We ran vdW-DF-cx calculations in SIESTA 5.4.2 for 11 crystals of space group Immm. The table shows the resulting volume per atom and formation energy.

```
crystal    volume per atom (Å³)  formation energy (eV/atom)
Ge2SnTe3                   28.6                     -0.1991
NbVSi2                     14.3                     -0.3385
Ag3SCl2                    19.7                     -0.3973
Hf3AlN2                    14.7                     -1.1046
Na2NiO2                    12.5                     -1.2956
Hf3BN2                     12.3                     -1.7302
Hf2NbN3                    11.3                     -1.9312
Zr2NbN3                    11.5                     -1.9488
Ti2NbN3                     9.9                     -1.9563
HfGeSn2O8                  12.0                     -2.2233
HfW2GeO8                   11.1                     -2.3577
```

Ge2SnTe3 has the highest formation energy in the table, with -0.1991 eV/atom. HfW2GeO8 has the lowest formation energy, with -2.3577 eV/atom. Crystals with a larger volume per atom tend to have a higher formation energy as well. Compare HfGeSn2O8 (volume per atom 12.0 Å³, formation energy -2.2233 eV/atom) with Hf2NbN3 (volume per atom 11.3 Å³, formation energy -1.9312 eV/atom). HfGeSn2O8 has the larger volume per atom, yet the lower formation energy. In the series Ti2NbN3 -1.9563 eV/atom, Zr2NbN3 -1.9488 eV/atom, Hf2NbN3 -1.9312 eV/atom, one element is replaced by the next one down its group. Each time, the formation energy increases. Take the 5 crystals that contain hafnium. On average, their formation energy is -1.8694 eV/atom. The other crystals average -1.0226 eV/atom.